The table lists the defect formation energy and outward shift of the neighbours of 11 silicon vacancies, calculated with PET-MAD-S 1.6 in UPET.

| crystal | crystal structure | defect | defect formation energy (eV) | mean outward shift of neighbours (Å) |
|---|---|---|---|---|
| Si2Ge3C | Cm | Si vacancy (next to 2 C), cell of 35 atoms | 1.869 | 0.500 |
| Pt4Si3Ge | Pmc2_1 | Si vacancy (site 2 of 3), cell of 31 atoms | 1.279 | 0.022 |
| CoNiSi2As2 | R3m | Si vacancy (next to 6 As, 3 Co and 1 Ni), cell of 23 atoms | -0.828 | -0.004 |
| TiSi2 | Fddd | Si vacancy, cell of 35 atoms | 1.937 | -0.010 |
| CoSi2 | fluorite | Si vacancy, cell of 23 atoms | 2.476 | -0.012 |
| TaW3Si8 | Pmmm | Si vacancy (next to 5 Si, 2 Ta and 3 W), cell of 23 atoms | 2.063 | -0.025 |
| ZrSiS | P4/nmm | Si vacancy, −2.4% biaxial strain in the (001) plane, cell of 23 atoms | 1.721 | -0.076 |
| Si | P6_3/mmc | Si vacancy, cell of 35 atoms | 4.130 | -0.125 |
| Si2Ge2SnC | P3m1 | Si vacancy (next to 4 Ge), cell of 23 atoms | 2.532 | -0.261 |
| Si2Sn | P3m1 | Si vacancy (next to 1 Si and 3 Sn), cell of 23 atoms | 2.111 | -0.280 |
| SiGeS4 | I-4 | Si vacancy, cell of 29 atoms | 4.002 | -0.516 |

The defect formation energy ranges from -0.828 eV for the Si vacancy in CoNiSi2As2 to 4.130 eV for the Si vacancy in Si. As a tendency, the defect formation energy is lower for the crystals with a larger outward shift of the neighbours. The Si vacancy in Si2Ge3C and the Si vacancy in CoNiSi2As2 run against this tendency. The outward shift of the neighbours is 0.500 Å for the Si vacancy in Si2Ge3C and -0.004 Å for the Si vacancy in CoNiSi2As2, but the defect formation energy of the Si vacancy in Si2Ge3C, 1.869 eV, is higher than that of the Si vacancy in CoNiSi2As2, -0.828 eV.